# Crystals of three elements and their calculated minimum direct gap and volume per atom

For 13 crystals of three elements, we calculated the minimum direct gap and volume per atom with SCAN, using VASP, and collect the results in the following table. The mean atomic mass is given for reference. It depends only on the formula and was not computed.

```
crystal                    minimum direct gap (eV)  volume per atom (Å³)  mean atomic mass (u)
LaYF6 (P2/m)                                   7.8                 16.01                 42.73
Al4Sb3As (Amm2)                                0.8                 27.67                 68.52
Mg2SeS (R3m)                                   3.4                 24.18                 39.91
Cs3RbCl4 (Im-3m)                               5.7                 33.96                 78.25
BaTiO3 (cubic perovskite)                      2.2                 12.84                 46.64
KMgF3 (cubic perovskite)                       8.7                 12.39                 24.08
In6MoO12 (R-3)                                 2.7                 12.29                 51.41
Ge3SnTe4 (Cm)                                  0.4                 28.05                105.88
NaYS2 (R-3m)                                   3.5                 22.39                 44.00
KLiS (P4/nmm)                                  3.8                 21.39                 26.03
MgHgTe2 (I-42d)                                1.0                 33.84                120.02
LiMgP (half-Heusler)                           3.2                 17.74                 20.74
SnSeS (Imma)                                   0.7                 25.29                 76.58
```

In most cases, a higher mean atomic mass goes together with a larger volume per atom. The trend does not hold for In6MoO12 and KLiS. Although In6MoO12 has the higher mean atomic mass of the two (51.41 u against 26.03 u), its volume per atom is smaller than that of KLiS (12.29 Å³ against 21.39 Å³).